We calculated the volume per atom, minimum optical phonon frequency and maximum zone-centre phonon frequency without LO shift of 9 crystals that contain vanadium with PET-OMat-S in UPET. The results are collected in the table below.

| crystal | volume per atom (Å³) | min. optical phonon at Γ (cm⁻¹) | max. phonon at Γ, no LO shift (cm⁻¹) |
|---|---|---|---|
| VNi2 (I4/mmm) | 11.58 | 204.9 | 268.2 |
| TaVGe2 (R-3m) | 17.03 | 116.7 | 269.6 |
| Ta2V2Si7Ge (Imm2) | 14.17 | 120.5 | 347.4 |
| TiVW (Imma) | 16.11 | 114.2 | 365.9 |
| VF2 (rutile) | 13.23 | 98.2 | 477.1 |
| VMoN2 (P312) | 9.42 | 162.9 | 611.5 |
| TiV2RuO6 (R3) | 10.68 | 77.1 | 611.6 |
| VGeO4 (I4_1md) | 10.01 | 160.7 | 755.4 |
| Ti2NbVO8 (Immm) | 11.17 | -85.3 | 773.3 |

Among these crystals, the maximum zone-centre phonon frequency without LO shift ranges from 268.2 cm⁻¹ for VNi2 to 773.3 cm⁻¹ for Ti2NbVO8. Crystals with a higher maximum zone-centre phonon frequency without LO shift mostly have a smaller volume per atom. This is a tendency, not a strict rule. Compare TiVW and VNi2. TiVW has the higher maximum zone-centre phonon frequency without LO shift, 365.9 cm⁻¹ against 268.2 cm⁻¹. Its volume per atom, however, is larger: 16.11 Å³ against 11.58 Å³. Likewise, Ti2NbVO8 does not follow the tendency when set against VMoN2. With 773.3 cm⁻¹, Ti2NbVO8 has the higher maximum zone-centre phonon frequency without LO shift, while VMoN2 has 611.5 cm⁻¹. The volume per atom of Ti2NbVO8, however, is larger: 11.17 Å³, where VMoN2 has 9.42 Å³. When a phonon frequency in the table is negative, read it as imaginary. A structure with imaginary frequencies is not stable in the form in which it was computed.